Calculated minimum direct gap and ionisation energy for films with (11-20) faces

We calculated the minimum direct gap and ionisation energy of 13 films with (11-20) faces with PBE0@PBE, using GPAW 26.7.0. The results are collected in the table. Before these calculations, all structures had already been relaxed with PBEsol.

| crystal | crystal structure | film | minimum direct gap (eV) | ionisation energy (eV) |
|---|---|---|---|---|
| BeCdSeS(11-20) | R3m | 7.7 Å | 3.97 | 7.0 |
| Zn3SeS2(11-20) | P3m1 | 7.7 Å | 4.14 | 7.1 |
| K4ZnAs2(11-20) | R-3m | 11.4 Å | 1.79 | 3.6 |
| AlInP2(11-20) | R3m | 4.0 Å | 3.60 | 6.5 |
| AlBAs2(11-20) | R3m | 7.4 Å | 2.36 | 5.8 |
| BaCaF4(11-20) | R-3m | 8.3 Å | 8.20 | 8.7 |
| ZrSiC2(11-20) | P3m1 | 6.6 Å | 1.54 | 4.6 |
| MgZnO2(11-20) | R3m | 8.1 Å | 4.55 | 7.4 |
| Si(11-20) | P6_3/mmc | 11.5 Å, H-capped | 2.66 | 5.3 |
| AlInAs2(11-20) | R3m | 8.3 Å | 2.61 | 5.9 |
| Li2Ga2SeS3(11-20) | – | 8 Å, Se at the surface | 3.77 | 7.1 |
| MgGeN2(11-20) | P3m1 | 9.6 Å | 2.78 | 6.1 |
| Ga3AlN4(11-20) | P3m1 | 7.9 Å | 3.93 | 7.0 |

The ionisation energy was highest for BaCaF4(11-20) (8.7 eV) and lowest for K4ZnAs2(11-20) (3.6 eV). There was a general trend in the table for the ionisation energy to be higher when the minimum direct gap was larger. An exception to this was found in BeCdSeS(11-20) compared with Li2Ga2SeS3(11-20): 3.97 eV against 3.77 eV for the minimum direct gap, which is larger for BeCdSeS(11-20), but 7.0 eV against 7.1 eV for the ionisation energy, which is lower for BeCdSeS(11-20). Taking only the 3 crystals that contain arsenic gave a mean ionisation energy of 5.1 eV. The other crystals averaged 6.7 eV.